We calculated the volume per atom, band gap and effective electron mass of 10 crystals that contain germanium. The method was PBE, and the runs were done in VASP 6.6.1.

| crystal | volume per atom (Å³) | band gap (eV) | electron mass (mₑ) |
|---|---|---|---|
| Ge2Sb2Te3S2 (Cm) | 30.373 | 0.315 | 0.134 |
| Si2GePbO8 (Pm) | 9.968 | 0.735 | 0.314 |
| Ge3SnO8 (Cmmm) | 10.450 | 0.840 | 0.184 |
| ZnGeSn2O4 (Cm) | 17.099 | 1.294 | 0.516 |
| CsGeI2Br (Pmmm) | 40.662 | 1.615 | 0.212 |
| Mg3ZnGe4O12 (C2) | 11.362 | 2.253 | 0.323 |
| Zr3GeO8 (Amm2) | 11.389 | 2.535 | 0.760 |
| Ca2GeO4 (Pbam) | 12.237 | 2.652 | 0.388 |
| SiGe3O8 (P3) | 17.595 | 3.475 | 0.520 |
| GeC2O6 (C222) | 10.738 | 3.990 | 0.727 |

The effective electron mass and the band gap tend to move together. A larger effective electron mass usually comes with a larger band gap. There can be exceptions. Compare ZnGeSn2O4 with Mg3ZnGe4O12. The effective electron mass is 0.516 mₑ for ZnGeSn2O4 and 0.323 mₑ for Mg3ZnGe4O12. The band gap is 1.294 eV for ZnGeSn2O4 and 2.253 eV for Mg3ZnGe4O12. So here the trend breaks, since the band gap of ZnGeSn2O4 is smaller. Likewise for Zr3GeO8 compared with SiGe3O8. The larger effective electron mass belongs to Zr3GeO8, with 0.760 mₑ against 0.520 mₑ. Its band gap should then follow the tendency. Instead it is smaller, with 2.535 eV against 3.475 eV for SiGe3O8. Zr3GeO8 has the largest effective electron mass here, 0.760 mₑ. Ge2Sb2Te3S2 has the smallest, 0.134 mₑ. ZnGeSn2O4 and SiGe3O8 almost match in effective electron mass: 0.516 mₑ against 0.520 mₑ. In band gap they differ clearly: 1.294 eV against 3.475 eV.